# Calculation results for crystals of two elements, density of states near the Fermi level and mean nearest-neighbour distance

Calculations with BLYP in VASP gave the density of states near the Fermi level and mean nearest-neighbour distance of 8 crystals of two elements. These values are collected in the table. The mean atomic mass was worked out from the formula. The calculations did not produce it.

```
crystal,structure,DOS within 0.2 eV of the Fermi level (states/eV per atom),mean atomic mass (u),mean nearest-neighbour distance (Å)
LaB6,Pm-3m,0.15,29,1.875
WB2,P6/mmm,0.55,68,1.985
NbO2,rutile,0.57,42,2.049
AlCo,CsCl type,0.48,43,2.493
Al4Ni,R-3m,0.40,33,2.624
AlRu,CsCl type,0.84,64,2.633
TaMo7,P4/mmm,0.58,107,2.785
TaMo5,P4/mmm,0.61,110,2.786
```

AlRu has the highest density of states near the Fermi level in the table, at 0.84 states/eV per atom. LaB6 has the lowest, at 0.15 states/eV per atom. Crystals with a higher mean atomic mass mostly have a higher density of states near the Fermi level as well. TaMo7 is an exception. Its mean atomic mass is higher than that of AlRu, 107 u against 64 u. Yet its density of states near the Fermi level is lower, 0.58 states/eV per atom against 0.84 states/eV per atom.